# Crystals that contain titanium: mean nearest-neighbour distance and density

Table contents: mean nearest-neighbour distance and density of 7 crystals that contain titanium, from AM05 calculations performed with ABINIT 10.8.3.

<table>
<tr><th>crystal</th><th>mean nearest-neighbour distance (Å)</th><th>density (g/cm³)</th></tr>
<tr><td>TiAl (R-3m)</td><td>2.85</td><td>3.805</td></tr>
<tr><td>TiAl (WC type)</td><td>2.83</td><td>3.844</td></tr>
<tr><td>TiAl (P4/mmm)</td><td>2.80</td><td>3.930</td></tr>
<tr><td>TiAl (CsCl type)</td><td>2.74</td><td>3.940</td></tr>
<tr><td>Ba2ZrTiO6 (Fm-3m)</td><td>2.17</td><td>6.234</td></tr>
<tr><td>BaSrZrTiO6 (F-43m)</td><td>2.16</td><td>5.764</td></tr>
<tr><td>BaTiO3 (Amm2)</td><td>2.06</td><td>5.982</td></tr>
</table>

A higher density is mostly accompanied by a smaller mean nearest-neighbour distance. Compared with BaSrZrTiO6, Ba2ZrTiO6 has a higher density (6.234 g/cm³ against 5.764 g/cm³), while its mean nearest-neighbour distance is larger (2.17 Å against 2.16 Å). TiAl (R-3m) has the largest mean nearest-neighbour distance in the table (2.85 Å), and BaTiO3 has the smallest mean nearest-neighbour distance (2.06 Å).